Below you'll find volume per atom, density, transverse speed of sound and Young's modulus for 11 crystals that contain oxygen. These are calculated values (MACE-MPA-0+D3(BJ), run in MACE).

```
crystal	volume per atom (Å³)	density (g/cm³)	transverse speed of sound (km/s)	Young's modulus (GPa)
Sc2SiSnO7 (Cm)	13.0	4.0	3.4	124.12
NaNbO3 (R-3)	13.0	4.2	3.0	99.60
MgZnSi2O6 (R3)	9.0	4.5	4.7	255.31
Zn2AlGaIn2O8 (C2/m)	11.5	6.0	3.4	184.83
HfGeN2O (Cm)	15.4	6.4	2.6	111.40
Ca2MgHg3O6 (C2/m)	16.0	7.0	1.7	55.29
LuV2BiO8 (I-4)	12.2	7.0	2.8	143.48
AlIn7O12 (P1)	12.0	7.1	3.2	188.84
Ba2TaBiO6 (C2/m)	16.0	7.9	2.3	113.23
HfTiPb2O6 (P4/mmm)	13.3	9.2	3.1	229.48
HfO2 (fluorite)	10.7	10.9	3.3	306.09
```

The transverse speed of sound ranges from 1.7 km/s for Ca2MgHg3O6 up to 4.7 km/s for MgZnSi2O6. There is a general tendency for the volume per atom to be smaller where the transverse speed of sound is higher, with some exceptions. A case that breaks the pattern is Sc2SiSnO7. Its transverse speed of sound is higher than that of AlIn7O12 (3.4 km/s vs. 3.2 km/s), and still its volume per atom is larger, 13.0 Å³ against 12.0 Å³ for AlIn7O12.